### Degree of spin polarisation near the Fermi level and density of states near the Fermi level of crystals that contain cobalt

The table lists the degree of spin polarisation near the Fermi level and density of states near the Fermi level of 8 crystals that contain cobalt, calculated with RPBE in Quantum ESPRESSO 7.5. All structures were relaxed with PBEsol before these calculations. We obtain the mean atomic mass from the formula, not from the calculations.

\begin{tabular}{lrrr}
\hline
crystal & degree of spin polarisation (\%) & mean atomic mass (u) & DOS within 0.2 eV of the Fermi level (states/eV per atom) \\
\hline
La2TiCoO6 (P4/mmm) & 11.00 & 48.06 & 0.152 \\
FeCoPd (P3m1) & 74.25 & 73.73 & 1.168 \\
YCo5 (P6/mmm) & 78.38 & 63.93 & 1.488 \\
Co3MoGe4 (R3) & 15.40 & 70.41 & 0.806 \\
Fe5Co4Ni (P4/mmm) & 67.65 & 57.36 & 0.856 \\
MnAlCoNi (P4mm) & 28.32 & 49.89 & 0.458 \\
La2HfCoO6 (P4/mmm) & 19.40 & 61.12 & 0.193 \\
Co4NiRu5 (P4/mmm) & 35.79 & 79.98 & 1.572 \\
\hline
\end{tabular}

La2TiCoO6 shows the lowest degree of spin polarisation near the Fermi level, 11.00 %, and YCo5 the highest, 78.38 %. A higher degree of spin polarisation near the Fermi level tends to go with a higher density of states near the Fermi level. FeCoPd breaks the pattern relative to Co4NiRu5. Its degree of spin polarisation near the Fermi level is higher (74.25 % against 35.79 %), and still its density of states near the Fermi level is lower (1.168 states/eV per atom against 1.572 states/eV per atom).